# Crystals that contain lanthanum, calculated mean nearest-neighbour distance and basal-plane lattice thermal conductivity at 300 K

This table gives 6 crystals that contain lanthanum with their mean nearest-neighbour distance and basal-plane lattice thermal conductivity at 300 K, calculated in UPET with PET-OMAD-S. The mean atomic mass is fixed by the formula and is not a result of the runs.

| crystal | structure | mean nearest-neighbour distance (Å) | mean atomic mass (u) | basal-plane lattice thermal conductivity at 300 K (W/(m K)) |
|---|---|---|---|---|
| LaAlO3 | R-3c | 2.0304 | 42.8 | 5.71 |
| LaScO3 | P-6m2 | 2.1982 | 46.4 | 7.88 |
| KLaS2 | R-3m | 2.9798 | 60.5 | 1.96 |
| RbLaS2 | R-3m | 3.0129 | 72.1 | 2.16 |
| RbLaSe2 | R-3m | 3.1319 | 95.6 | 2.01 |
| CsLaSe2 | R-3m | 3.1694 | 107.4 | 1.65 |

- On the whole, mean atomic mass runs against basal-plane lattice thermal conductivity at 300 K: the higher the basal-plane lattice thermal conductivity at 300 K, the lower the mean atomic mass, with exceptions.
- LaScO3 and LaAlO3 go against this: LaScO3 has the higher basal-plane lattice thermal conductivity at 300 K (7.88 W/(m K) against 5.71 W/(m K)) but the higher mean atomic mass (46.4 u against 42.8 u).
- Of all entries, LaScO3 has the highest basal-plane lattice thermal conductivity at 300 K, 7.88 W/(m K), and CsLaSe2 the lowest basal-plane lattice thermal conductivity at 300 K, 1.65 W/(m K).